### Calculated density, Debye temperature and band gap of crystals that contain lead

Calculated values of the density, Debye temperature and band gap are reported for 10 crystals that contain lead. VASP was used throughout, with r2SCAN as the method. No calculation is involved in the mean atomic mass, which is fixed by the formula of each compound.

| crystal | mean atomic mass (u) | density (g/cm³) | elastic Debye temperature (K) | band gap (eV) |
|---|---|---|---|---|
| Si7Pb (Pm) | 50.47 | 3.798 | 439.75 | 0.00 |
| Cd2SnPbP4 (I-4) | 84.33 | 5.329 | 260.94 | 0.22 |
| SnPb3S4 (Cmmm) | 108.57 | 6.891 | 242.58 | 0.15 |
| BaNb2PbO6 (Fm-3m) | 62.63 | 7.662 | 416.67 | 0.00 |
| Pb2SeS (P-3m1) | 131.36 | 7.778 | 216.46 | 0.65 |
| Pb4Te2SeS (Pmmm) | 149.38 | 7.821 | 196.25 | 0.36 |
| BaSrPb4 (P2_1/m) | 175.62 | 7.983 | 144.73 | 0.00 |
| CaSnPb2 (P4/mmm) | 143.30 | 8.251 | 163.80 | 0.00 |
| HgPbTe2 (P4/mmm) | 165.75 | 8.661 | 142.26 | 0.00 |
| PbO (rock salt) | 111.60 | 10.428 | 252.06 | 0.00 |

On the whole, crystals with a higher Debye temperature are found to have a lower mean atomic mass. This tendency does not hold for Pb4Te2SeS and CaSnPb2. Although Pb4Te2SeS has the higher Debye temperature of the two (196.25 K against 163.80 K), its mean atomic mass, 149.38 u, is higher than that of CaSnPb2, 143.30 u. The lowest Debye temperature is obtained for HgPbTe2, with 142.26 K, and the highest for Si7Pb, with 439.75 K.